# Calculated distance to the site's neighbours and change in volume per atom of point defects in crystals that contain cadmium

Using SevenNet 0.13.0 at the SevenNet-l3i5 level, we obtained the distance to the site's neighbours and change in volume per atom of 14 point defects in crystals that contain cadmium, as listed below.

```json
[
  {"crystal": "Zn3CdSeS3", "crystal structure": "R3m", "defect": "Sb-doped, cell of 32 atoms", "mean distance to neighbours (Å)": 2.70, "change in volume (%)": 1.08},
  {"crystal": "Ta2Cd2O7", "crystal structure": "Fd-3m", "defect": "Tl-doped, cell of 44 atoms", "mean distance to neighbours (Å)": 2.36, "change in volume (%)": 0.69},
  {"crystal": "CdSnO3", "crystal structure": "C2/m", "defect": "8.33% N", "mean distance to neighbours (Å)": 2.22, "change in volume (%)": 1.03},
  {"crystal": "Zn4CdTeS4", "crystal structure": "R3m", "defect": "8.33% Ga", "mean distance to neighbours (Å)": 2.37, "change in volume (%)": 0.63},
  {"crystal": "ZnCd2HgTe4", "crystal structure": "P3m1", "defect": "Sb-doped, cell of 32 atoms", "mean distance to neighbours (Å)": 2.74, "change in volume (%)": 0.02},
  {"crystal": "CdPbTe2", "crystal structure": "R-3m", "defect": "Sb-doped, cell of 28 atoms", "mean distance to neighbours (Å)": 3.14, "change in volume (%)": -0.73},
  {"crystal": "MgCdSe2", "crystal structure": "P3m1", "defect": "25% P", "mean distance to neighbours (Å)": 2.55, "change in volume (%)": -1.60},
  {"crystal": "ZnCdTe2", "crystal structure": "P3m1", "defect": "Bi-doped, cell of 36 atoms", "mean distance to neighbours (Å)": 3.02, "change in volume (%)": 0.90},
  {"crystal": "Mg2Cd3Te5", "crystal structure": "R3m", "defect": "Al-doped, cell of 30 atoms", "mean distance to neighbours (Å)": 2.67, "change in volume (%)": -1.31},
  {"crystal": "ZnCd3Te4", "crystal structure": "P-43m", "defect": "Ga-doped, cell of 32 atoms", "mean distance to neighbours (Å)": 2.71, "change in volume (%)": 0.28},
  {"crystal": "CdAg2SnSe2S2", "crystal structure": "Fmm2", "defect": "25% Zn", "mean distance to neighbours (Å)": 2.46, "change in volume (%)": -1.73},
  {"crystal": "Zn2CdO3", "crystal structure": "P3m1", "defect": "16.7% N", "mean distance to neighbours (Å)": 2.03, "change in volume (%)": -0.20},
  {"crystal": "CaCdGeP2", "crystal structure": "P6_3mc", "defect": "Sr-doped, cell of 40 atoms", "mean distance to neighbours (Å)": 3.05, "change in volume (%)": 1.04},
  {"crystal": "MgCd2Te3", "crystal structure": "P3m1", "defect": "As-doped, cell of 24 atoms", "mean distance to neighbours (Å)": 2.62, "change in volume (%)": -1.38}
]
```

The distance to the site's neighbours ranges from 2.03 Å for Zn2CdO3 with 16.7% N to 3.14 Å for Sb-doped CdPbTe2. No clear relation between change in volume per atom and distance to the site's neighbours is apparent in this table. The change in volume per atom hardly distinguishes CdSnO3 with 8.33% N (1.03 %) from Sr-doped CaCdGeP2 (1.04 %), but the distance to the site's neighbours does, at 2.22 Å and 3.05 Å. Averaged over the 3 crystals that contain oxygen, the distance to the site's neighbours is 2.20 Å. The remaining ones average 2.73 Å.